## Surface energy, work function and mean nearest-neighbour distance of films with (0001) faces

We ran PBEsol calculations in Quantum ESPRESSO for 12 films with (0001) faces. The table gives the resulting surface energy, work function and mean nearest-neighbour distance for each of them.

| crystal | crystal structure | film | surface energy (J/m²) | work function (eV) | mean nearest-neighbour distance (Å) |
|---|---|---|---|---|---|
| Au(0001) | P6_3/mmc | 16.8 Å | 0.99 | 5.26 | 2.865 |
| Ni(0001) | hcp | 8.0 Å | 2.23 | 5.25 | 2.433 |
| Co(0001) | P6_3/mmc | 4.0 Å | 2.45 | 5.15 | 2.362 |
| Co3Si(0001) | P6_3/mmc | 7.9 Å | 2.21 | 5.01 | 2.414 |
| Ag(0001) | hcp | 9.5 Å | 0.99 | 4.65 | 2.857 |
| TlMo3Te3(0001) | P6_3/m | 4.6 Å | 0.94 | 4.55 | 2.740 |
| Hf(0001) | hcp | 12.5 Å | 1.88 | 4.48 | 3.001 |
| Ti3Sn(0001) | P6_3/mmc | 9.4 Å | 1.74 | 4.39 | 2.776 |
| MoSi2(0001) | P6_222 | 6.6 Å | 2.32 | 4.24 | 2.510 |
| Fe2Ni(0001) | CdI2 type | 4.8 Å | 2.52 | 4.17 | 2.322 |
| In(0001) | P6_3/mmc | 13.6 Å | 0.46 | 3.97 | 3.287 |
| La(0001) | P6_3/mmc | 5.9 Å | 0.78 | 3.38 | 3.480 |

Of all crystals here, Fe2Ni(0001) comes out with the smallest mean nearest-neighbour distance, 2.322 Å. At the other end is La(0001), with 3.480 Å. On the whole, a higher surface energy tends to come with a smaller mean nearest-neighbour distance. This does not hold for Hf(0001) and TlMo3Te3(0001). The surface energy of Hf(0001) is higher (1.88 J/m² against 0.94 J/m²), but its mean nearest-neighbour distance of 3.001 Å is larger than the 2.740 Å of TlMo3Te3(0001).